### Computed surface energy, work function and net spin moment per atom of selected films with (010) faces

The table below lists the surface energy, work function and net spin moment per atom of 13 films with (010) faces, as calculated with PBE in the unnamed plane-wave code.

| crystal | crystal structure | film | surface energy (J/m²) | work function (eV) | net moment per atom (μB) |
|---|---|---|---|---|---|
| MnFe2Co(010) | Imm2 | 4.0 Å | 2.319 | 4.6 | 2.630 |
| Fe3Co(010) | Cmmm | 6.0 Å | 2.386 | 4.8 | 2.431 |
| Fe2CoNi(010) | Cm | 6.3 Å | 2.334 | 4.3 | 2.008 |
| Fe2CoPt(010) | Immm | 8.5 Å | 1.916 | 5.0 | 1.992 |
| Fe3Ni2(010) | Fmmm | 5.7 Å | 2.287 | 4.7 | 1.942 |
| Fe3CoNiPt(010) | Amm2 | 5.6 Å | 2.261 | 4.7 | 1.938 |
| Fe3CoNiPd(010) | Amm2 | 5.6 Å | 2.121 | 4.6 | 1.936 |
| Fe2NiPt(010) | C2/m | 8.0 Å | 2.028 | 4.5 | 1.714 |
| CrAs(010) | Pnma | 3.6 Å | 0.735 | 5.1 | 1.329 |
| KEuAl2Au2(010) | Cm | 4.9 Å | 0.444 | 2.4 | 1.216 |
| CoNi2Pd(010) | C2/m | 5.2 Å | 1.965 | 4.5 | 0.933 |
| FeB(010) | Pnma | 7.4 Å | 3.095 | 4.8 | 0.621 |
| Mn2WB4(010) | Immm | 7.7 Å | 3.208 | 5.0 | 0.571 |

At the upper end of the surface energy values stands Mn2WB4(010), with 3.208 J/m². At the lower end stands KEuAl2Au2(010), with 0.444 J/m². Comparing the work function with the surface energy across the table reveals no evident trend.

The 9 crystals that contain iron have a mean surface energy of 2.305 J/m², against 1.588 J/m² for the remaining entries. CrAs(010) and Mn2WB4(010) have nearly the same work function, 5.1 eV and 5.0 eV, yet differ clearly in surface energy, with 0.735 J/m² against 3.208 J/m².